Table of density and lattice parameter c: crystals with the wurtzite structure

For this sheet I ran r2SCAN+rVV10 calculations in VASP on 14 crystals with the wurtzite structure. The table gives the resulting density and lattice parameter c.

```
crystal  density (g/cm³)  c (Å)
BP                 2.991   5.28
SnO                5.675   5.38
SiGe               3.931   6.45
GaAs               5.328   6.57
GeC                5.844   5.32
AlAs               3.720   6.58
BAs                5.220   5.57
YCl                3.979   9.32
SiSn               4.494   6.98
CdS                4.769   6.75
AlSb               4.211   7.17
SiC                3.233   5.04
ZnSe               5.328   6.55
TaP                9.086   7.60
```

The density and the lattice parameter c do not appear to be related in any clear way here. In the series BAs 5.220 g/cm³, AlAs 3.720 g/cm³, GaAs 5.328 g/cm³, one element moves down its group, but the density does not change in one direction.